A table of lattice parameter a and lattice parameter b for crystals of space group Pmma that contain tin

What the table holds is the lattice parameter a and lattice parameter b of 7 crystals of space group Pmma that contain tin, and every value comes from a PET-MAD-S 1.6 calculation run in UPET.

```
crystal	a (Å)	b (Å)
Si3Sn	3.97	4.05
CuPdSn2	5.38	4.10
Cu3AuSn4	5.22	4.20
CuAuSn2	5.37	4.24
GeSn	4.30	4.37
SnSiO4	5.53	5.69
HfSnO4	3.99	6.43
```

Nothing in the table has a lattice parameter a above that of SnSiO4, 5.53 Å, or below that of Si3Sn, 3.97 Å. Sorting these crystals by lattice parameter a tells us nothing clear about their lattice parameter b. Averaging the lattice parameter a over the 3 crystals that contain copper gives 5.32 Å. Over the others it gives 4.45 Å.